## Calculated electron affinity, minimum direct gap and mean nearest-neighbour distance of sheets that contain arsenic

The values below are calculated, not measured. They give the electron affinity, minimum direct gap and mean nearest-neighbour distance of 6 sheets that contain arsenic, from r2SCAN+D3(BJ) runs in the unnamed code.

<table>
<tr><th>crystal</th><th>form</th><th>electron affinity (eV)</th><th>minimum direct gap (eV)</th><th>mean nearest-neighbour distance (Å)</th></tr>
<tr><td>As2Te2S</td><td>parallel, Te over S</td><td>3.963</td><td>1.0</td><td>2.7516</td></tr>
<tr><td>As2Se3</td><td>2 layers</td><td>3.772</td><td>2.0</td><td>2.4001</td></tr>
<tr><td>AsSe2</td><td>single layer</td><td>3.443</td><td>2.2</td><td>2.3695</td></tr>
<tr><td>As2Te3</td><td>single layer</td><td>4.137</td><td>0.9</td><td>2.6940</td></tr>
<tr><td>Ge3As2P</td><td>2 layers</td><td>3.931</td><td>1.4</td><td>2.3901</td></tr>
<tr><td>GeAsSe</td><td>single layer</td><td>3.657</td><td>2.3</td><td>2.3892</td></tr>
</table>

The table shows a trend. When the minimum direct gap is larger, the electron affinity is mostly smaller. Among the departures from this tendency is GeAsSe. Its minimum direct gap of 2.3 eV exceeds the 2.2 eV of AsSe2, whereas its electron affinity (3.657 eV) is larger than the 3.443 eV found for AsSe2. The mean electron affinity is 3.624 eV for the 3 crystals that contain selenium, and 4.010 eV for the rest. The electron affinity ranges from 3.443 eV for AsSe2 to 4.137 eV for As2Te3.